**Calculated density, minimum optical phonon frequency, elastic constant C12 and longitudinal speed of sound across crystals that contain zinc**

We calculated the density, minimum optical phonon frequency, elastic constant C12 and longitudinal speed of sound of 9 crystals that contain zinc. The method was SevenNet-0, and the program was SevenNet 0.13.0. The results fill the table below.

```
crystal,structure,density (g/cm³),min. optical phonon at Γ (cm⁻¹),C12 (GPa),longitudinal speed of sound (km/s)
MgZnCd3Te5,R3m,5.11,21.36,28.35,3.2
Zn2CdHgS4,P3m1,5.10,31.77,44.94,4.0
ZnSe,wurtzite,5.06,57.24,46.46,4.2
Mg3ZnSe4,Pm-3m,4.56,39.85,49.20,4.9
Rb2ZnSeSO6,R-3m,4.21,38.68,65.91,3.6
MgZnIn4N4F4,F-43m,5.52,13.30,71.87,4.6
Zn3HgO4,P3m1,6.98,23.52,93.12,4.6
Sc3Zn2AlO8,R-3m,4.29,127.65,109.76,7.5
HfZnO3,R3c,8.19,77.59,150.54,5.8
```

The longitudinal speed of sound ranges from 3.2 km/s for MgZnCd3Te5 up to 7.5 km/s for Sc3Zn2AlO8. As a rule, the longitudinal speed of sound goes up with the elastic constant C12. It is a tendency, not a law. The tendency does not hold for Rb2ZnSeSO6 and ZnSe. With 65.91 GPa against 46.46 GPa, Rb2ZnSeSO6 has the higher elastic constant C12, but with 3.6 km/s against 4.2 km/s, its longitudinal speed of sound is lower. On average, the longitudinal speed of sound is 5.4 km/s for the 4 crystals that contain oxygen, and 4.2 km/s for the others.